Below are 11 point defects in crystals that contain titanium with their distance to the site's neighbours, change in volume per atom and density of states near the Fermi level. The values come from calculations with PBEsol, run in the unnamed code.

```
crystal,crystal structure,defect,mean distance to neighbours (Å),change in volume (%),DOS within 0.4 eV of the Fermi level (states/eV per atom)
TiNbCN,P-6m2,16.7% Mn,2.04,-0.61,0.470
TiVRuC,P-3m1,12.5% Ir,2.77,0.12,0.694
ZrHfTi2Si8,Cm,12.5% Ta,2.69,0.25,0.315
TiPt3,Cu3Au type,"Mo-doped, cell of 32 atoms",2.76,0.26,0.834
ZrTi2NbSi8,Cm,"Ge-doped, cell of 48 atoms",2.55,0.38,0.341
Ti2Rh,I4/mmm,"Ta-doped, cell of 27 atoms",2.88,0.56,0.614
Ti10Ga6C,P-31m,10% Ta,2.68,0.61,0.850
TiSiGe,F222,"Al-doped, cell of 36 atoms",2.73,0.64,0.390
TiNb2MoSi8,C222,"Ge-doped, cell of 24 atoms",2.84,0.70,0.383
TiC,rock salt,"Si-doped, cell of 54 atoms",2.32,2.00,0.175
TiCo2,cubic Laves,"Pt-doped, cell of 24 atoms",2.42,2.39,1.403
```

The distance to the site's neighbours varies without a clear pattern as the density of states near the Fermi level changes. Mean density of states near the Fermi level of the 4 crystals that contain silicon: 0.357 states/eV per atom. Mean density of states near the Fermi level of the others: 0.720 states/eV per atom. The density of states near the Fermi level ranges from 0.175 states/eV per atom for Si-doped TiC to 1.403 states/eV per atom for Pt-doped TiCo2.